# Band gaps in a set of crystals that contain boron

This entry holds the band gaps of 11 crystals that contain boron, as calculated with vdW-DF-cx in Quantum ESPRESSO. All structures had first been relaxed using r2SCAN+rVV10. The mean atomic masses were worked out from the formulas alone.

```
crystal,band gap (eV),mean atomic mass (u)
AlB3Sb2N2 (P3m1),0.00,41.4
InB2N3 (Fmm2),2.03,29.7
GaB2N3 (Fmm2),2.80,22.2
AlB3P2N2 (P3m1),0.00,18.7
ScB2N3 (Fmm2),0.80,18.1
AlB2N3 (Fmm2),2.85,15.1
BN (P6_3/mmc),4.16,12.4
BN (Fmm2),3.41,12.4
BN (P-6m2),4.31,12.4
BN (zinc blende),4.42,12.4
BN (wurtzite),5.09,12.4
```

There is a tendency for the band gap to go down as the mean atomic mass goes up, with some exceptions. Compare InB2N3 and AlB3P2N2: mean atomic mass 29.7 u and 18.7 u, band gap 2.03 eV and 0.00 eV. Here the crystal with the higher mean atomic mass has the larger band gap, against the trend.

For AlB2N3 2.85 eV, GaB2N3 2.80 eV, InB2N3 2.03 eV, only one element changes, moving down a group, and the band gap falls throughout. Among the 3 crystals that contain aluminium, the mean band gap is 0.95 eV, compared with 3.38 eV for the remaining ones.